The table covers 18 crystals that contain zinc. Each row gives elastic constant C12 and mean nearest-neighbour distance as calculated with PBEsol, using SIESTA.

| crystal | C12 (GPa) | mean nearest-neighbour distance (Å) |
|---|---|---|
| ZnO (wurtzite) | 150.12 | 1.97 |
| ZnIn2O4 (spinel) | 120.26 | 2.08 |
| ZnAlPb (P4mm) | 27.90 | 2.77 |
| ZnPbTe2 (R-3m) | 38.07 | 2.98 |
| ZnS (rock salt) | 60.57 | 2.51 |
| TaZn2 (cubic Laves) | 99.39 | 2.61 |
| Zn4CdS5 (R3m) | 70.42 | 2.33 |
| ZnO (P4_2/mnm) | 109.31 | 1.94 |
| Zn4WO7 (F-43m) | 148.59 | 1.92 |
| ZnSiN2 (P3m1) | 129.11 | 1.78 |
| Zn4TeS3 (P3m1) | 52.52 | 2.37 |
| MgZnSe2 (P4/mmm) | 48.30 | 2.71 |
| ZnSO4 (F-43m) | 78.16 | 1.55 |
| ZnCd3Se4 (P-43m) | 52.43 | 2.52 |
| K2ZnH4 (I4/mmm) | 17.77 | 2.09 |
| Zn4TeO7 (F-43m) | 124.98 | 1.92 |
| Zn2SeS (P-4m2) | 46.29 | 2.38 |
| HfZn3Ga3 (R-3m) | 52.95 | 2.74 |

As a rule, though not a strict one, a crystal with a larger mean nearest-neighbour distance has a lower elastic constant C12. Compare HfZn3Ga3 with K2ZnH4. The mean nearest-neighbour distance is 2.74 Å for HfZn3Ga3 and 2.09 Å for K2ZnH4. The elastic constant C12 is 52.95 GPa and 17.77 GPa. So HfZn3Ga3 has the larger mean nearest-neighbour distance and yet the higher elastic constant C12. I find the same kind of exception when I compare ZnO (wurtzite) with ZnSO4. With 1.97 Å against 1.55 Å, ZnO (wurtzite) has the larger mean nearest-neighbour distance, and still its elastic constant C12 is higher: 150.12 GPa, where ZnSO4 gives 78.16 GPa. Averaged over the crystals that contain oxygen, 6 in all, the elastic constant C12 is 121.90 GPa. For the rest it is 57.98 GPa.